**Point defects in crystals that contain titanium, calculated change in volume per atom and density of states near the Fermi level**

The following change in volume per atom and density of states near the Fermi level of 7 point defects in crystals that contain titanium come from calculations I ran in GPAW with r2SCAN.

```
crystal    crystal structure                      defect  change in volume (%)  DOS within 0.4 eV of the Fermi level (states/eV per atom)
ZrTiC2                  R-3m                       25% W                −0.619                                                        0.2
TiTaNb2C4               P2/m                      25% Hf                 1.464                                                        0.3
Ti2NbAl9                C2/m  Hg-doped, cell of 24 atoms                 1.952                                                        0.4
TiWGe2                  Pmm2                      25% Ga                −0.141                                                        0.5
Ti4AlSi3              I4/mmm                    16.7% As                 1.432                                                        0.6
Ti3NbC2                 Imm2                    16.7% Ta                 0.088                                                        0.6
TiRh2W                P4/mmm                      25% Mo                −0.198                                                        0.8
```

I see no clear relation between change in volume per atom and density of states near the Fermi level in this table.